## Computed values for crystals of space group R3 that contain oxygen: bulk modulus, lattice parameter a and shear modulus

The table lists the bulk modulus, lattice parameter a and shear modulus of 11 crystals of space group R3 that contain oxygen. All values were calculated with SevenNet-0 in SevenNet.

| crystal | bulk modulus (GPa) | a (Å) | shear modulus (GPa) |
|---|---|---|---|
| Na2V3MnO8 | 94.84 | 6.022 | 30.5 |
| AlGaO3 | 178.89 | 4.992 | 95.8 |
| Na5Li3HfO6 | 63.62 | 5.859 | 35.2 |
| Ti2CdSnO6 | 90.95 | 5.345 | 24.8 |
| Y3ScIn4O12 | 142.74 | 5.643 | 54.0 |
| Lu3ScAl2Ga2O12 | 154.35 | 5.268 | 76.3 |
| Ti2ZnCdO6 | 152.68 | 5.226 | 43.9 |
| LuAl2BiO6 | 142.75 | 5.322 | 85.5 |
| Mg2TiGeO6 | 161.35 | 5.101 | 75.1 |
| ScTiBi2O6 | 97.70 | 5.724 | 36.4 |
| Ti2AlGaO6 | 177.33 | 5.071 | 55.3 |

The lattice parameter a ranges from 4.992 Å for AlGaO3 to 6.022 Å for Na2V3MnO8. When the crystals are compared, a higher bulk modulus is usually matched by a smaller lattice parameter a. One exception is ScTiBi2O6 compared with Ti2CdSnO6: ScTiBi2O6 has the higher bulk modulus of the two (97.70 GPa against 90.95 GPa), yet its lattice parameter a is larger (5.724 Å against 5.345 Å). A mean lattice parameter a of 5.110 Å is obtained for the 3 crystals that contain gallium. The remaining crystals give 5.530 Å.